Results for crystals with the antifluorite structure: lattice parameter a and elastic constant C44

The table lists lattice parameter a and elastic constant C44 for 11 crystals with the antifluorite structure, calculated with r2SCAN in the unnamed code.

| crystal | a (Å) | C44 (GPa) |
|---|---|---|
| Ca2Ge | 7.172 | 21.78 |
| In2Cd | 6.872 | 7.01 |
| Rb2O | 6.749 | 4.99 |
| Cd2Ge | 6.530 | 16.48 |
| Mg2Ge | 6.367 | 48.43 |
| K2O | 6.364 | 9.91 |
| Mg2Si | 6.338 | 50.26 |
| Ga2Au | 6.102 | 26.24 |
| Ir2Sb | 6.020 | 64.91 |
| Al2Pt | 5.904 | 50.40 |
| Mg2C | 5.422 | 60.88 |

Crystals with a higher elastic constant C44 tend to have a smaller lattice parameter a. Exceptions exist, among them Ca2Ge and Rb2O. The elastic constant C44 of Ca2Ge is higher (21.78 GPa versus 4.99 GPa), while its lattice parameter a is larger (7.172 Å versus 6.749 Å). At the top in elastic constant C44 stands Ir2Sb with 64.91 GPa, at the bottom Rb2O with 4.99 GPa. Averaged over the 3 crystals that contain magnesium, the elastic constant C44 is 53.19 GPa. The others average 25.21 GPa.